### Table of densities of states near the Fermi level for crystals of space group P6_3/mmc

This entry gives the calculated densities of states near the Fermi level for 10 crystals of space group P6_3/mmc, obtained with revPBE in FLEUR MaX-R8.1. The calculations use crystal structures relaxed beforehand with another method, PBEsol. The calculations do not produce the mean atomic mass. The formula alone determines it.

| crystal | mean atomic mass (u) | DOS within 0.2 eV of the Fermi level (states/eV per atom) |
|---|---|---|
| WN | 98.92 | 0.30 |
| Mn3Ir | 89.26 | 1.07 |
| Nb2BAs | 67.89 | 0.29 |
| OsB2 | 70.62 | 0.33 |
| LaCrGe3 | 81.76 | 0.34 |
| Ag | 107.87 | 0.27 |
| Ru3Re | 122.35 | 0.68 |
| La | 138.91 | 1.52 |
| Nb2SiAs | 72.20 | 0.41 |
| Ag3Au | 130.15 | 0.29 |

No clear pattern connects the mean atomic masses in this table with the densities of states near the Fermi level. No crystal here exceeds La in density of states near the Fermi level (1.52 states/eV per atom), and none falls below Ag (0.27 states/eV per atom).